Defect formation energy, outward shift of the neighbours and maximum shift of a host atom of point defects in crystals that contain silicon

We calculated the defect formation energy, outward shift of the neighbours and maximum shift of a host atom of 11 point defects in crystals that contain silicon with SevenNet-l3i5 in SevenNet 0.13.0. The results are collected in the table below.

| crystal | crystal structure | defect | defect formation energy (eV) | mean outward shift of neighbours (Å) | max. shift of a host atom (Å) |
|---|---|---|---|---|---|
| SiO2 | P3_121 | O vacancy, cell of 26 atoms | 5.571 | −0.3 | 0.684 |
| SiGe | Pmma | Ge-on-Si antisite, cell of 32 atoms | 0.010 | 0.0 | 0.051 |
| SnSiO4 | Cmmm | Sn vacancy, +2% biaxial strain in the (001) plane, cell of 23 atoms | 8.073 | 0.1 | 0.378 |
| SiGe2Sn | P3m1 | Ge-on-Sn antisite (next to 4 Ge), cell of 32 atoms | −0.064 | −0.1 | 0.142 |
| Si3Ge2 | R3m | Si-on-Ge antisite (next to 4 Ge), cell of 40 atoms | 0.004 | −0.1 | 0.059 |
| Si2GeN4 | Pm | Ge-on-Si antisite (site 1 of 4), cell of 28 atoms | 2.462 | 0.1 | 0.081 |
| Ni5Pt3Si8 | Cm | Ni vacancy (site 4 of 4), cell of 31 atoms | 1.381 | 0.0 | 0.198 |
| Si2Ge5Sn | P3m1 | Si-on-Ge antisite (site 5 of 5), cell of 32 atoms | 0.257 | −0.1 | 0.082 |
| HfTiSiGe | Pm | Hf vacancy (next to 3 Ge and 4 Si), cell of 31 atoms | 2.811 | −0.2 | 0.353 |
| Ni2Pt2SiGe3 | Pm | Ge-on-Ni antisite (next to 4 Ge, 4 Pt and 2 Si), cell of 32 atoms | 1.621 | 0.1 | 0.242 |
| Ru4SiGe3 | R3 | Ge-on-Si antisite, cell of 32 atoms | 0.655 | 0.1 | 0.113 |

The defect formation energy and the maximum shift of a host atom tend to rise together: a higher defect formation energy usually goes with a larger maximum shift of a host atom. The Ge-on-Si antisite in Si2GeN4 and the Ge-on-Sn antisite in SiGe2Sn do not follow this tendency. The Ge-on-Si antisite in Si2GeN4 has the higher defect formation energy (2.462 eV against −0.064 eV), but its maximum shift of a host atom is smaller (0.081 Å against 0.142 Å). For the 8 crystals that contain germanium, the mean defect formation energy is 0.970 eV, compared with 5.008 eV for the others.